Crystals of space group P4/mmm: Fermi velocity, formation energy and density

For 10 crystals of space group P4/mmm, the Fermi velocity, formation energy and density were calculated with PBEsol in VASP. The results are listed in the table below. Unlike the calculated properties, the mean atomic mass requires nothing beyond the formula.

| crystal | mean atomic mass (u) | mean Fermi velocity (×10⁵ m/s) | formation energy (eV/atom) | density (g/cm³) |
|---|---|---|---|---|
| ScBN2 | 20.9 | 4.8 | -0.0761 | 3.8 |
| LiZn | 36.2 | 10.8 | -0.1248 | 4.3 |
| YAlAs2 | 66.4 | 5.9 | -0.7306 | 5.1 |
| NbAlC2 | 36.0 | 4.8 | -0.0809 | 5.8 |
| Y2CoAg | 86.2 | 4.1 | -0.2355 | 7.0 |
| In2SbAs | 106.6 | 7.9 | 0.0111 | 7.0 |
| InCu | 89.2 | 11.1 | 0.1274 | 8.9 |
| InFeCo2 | 72.1 | 4.8 | 0.0424 | 9.4 |
| ReMo3 | 118.5 | 5.4 | 0.0346 | 13.0 |
| NbRe3 | 162.9 | 5.4 | 0.0195 | 17.8 |

Of the crystals listed, InCu has the highest formation energy, 0.1274 eV/atom, and YAlAs2 has the lowest, -0.7306 eV/atom. There is a general tendency for the formation energy to be higher where the density is higher. The tendency does not hold for Y2CoAg and ScBN2. The density of Y2CoAg, 7.0 g/cm³, is higher than that of ScBN2, 3.8 g/cm³, but its formation energy, -0.2355 eV/atom, is lower than the -0.0761 eV/atom of ScBN2. Of the crystals in the table, 3 contain indium. Their mean formation energy is 0.0603 eV/atom, against -0.1705 eV/atom for the remaining crystals.